The table gives calculated values for 11 crystals that contain molybdenum. It shows the volume per atom and minimum direct gap. We used rev-vdW-DF2 in VASP for all of them.

| crystal | structure | volume per atom (Å³) | minimum direct gap (eV) |
|---|---|---|---|
| WMoBr4O4 | Pm | 25.03 | 1.0 |
| WMoSe4 | Cm | 20.57 | 1.2 |
| WMoS4 | Cm | 17.89 | 1.6 |
| WMo3Te6Se2 | Pm | 24.21 | 0.8 |
| WMoSe4 | C2/m | 20.56 | 1.2 |
| WMoTe4 | Cm | 25.58 | 1.0 |
| MoSe3 | Pnma | 25.83 | 0.2 |
| WMoO6 | Pmn2_1 | 12.74 | 2.2 |
| WMo3S8 | P-6m2 | 17.88 | 1.5 |
| WMoS4 | Pmma | 17.92 | 1.5 |
| MoF6 | Im-3m | 18.51 | 4.2 |

The largest minimum direct gap belongs to MoF6, with 4.2 eV. The smallest minimum direct gap belongs to MoSe3, with 0.2 eV. There is a trend in the table. Crystals with a larger minimum direct gap tend to have a smaller volume per atom. The trend does not hold for MoF6 and WMo3S8. MoF6 has a minimum direct gap of 4.2 eV and WMo3S8 one of 1.5 eV. Still, the volume per atom of MoF6 is larger: 18.51 Å³ against 17.88 Å³. We can follow one element down its group: WMoS4 (Cm) 1.6 eV, WMoSe4 (Cm) 1.2 eV, WMoTe4 1.0 eV. The minimum direct gap drops from each crystal to the next.